Calculated values of elastic constant C11 and density are given for 7 crystals of two elements. All calculations were carried out in UPET at the PET-OMat-S level.

| crystal | structure | C11 (GPa) | density (g/cm³) |
|---|---|---|---|
| Si7Ge | P-4m2 | 171.56 | 2.691 |
| MgO | zinc blende | 150.51 | 2.723 |
| Al7Ag | P-6m2 | 105.87 | 3.711 |
| Sn3P4 | P6_3/m | 53.88 | 3.796 |
| CrN | rock salt | 453.07 | 6.232 |
| NiSi | P2_13 | 217.94 | 6.305 |
| MnZn | CsCl type | 86.96 | 7.340 |

At the upper end of the range of density lies MnZn with 7.340 g/cm³. At the lower end lies Si7Ge with 2.691 g/cm³. The density and the elastic constant C11 appear to be unrelated for the crystals listed here. A similar density does not imply a similar elastic constant C11, as seen for CrN (6.232 g/cm³, 453.07 GPa) and NiSi (6.305 g/cm³, 217.94 GPa).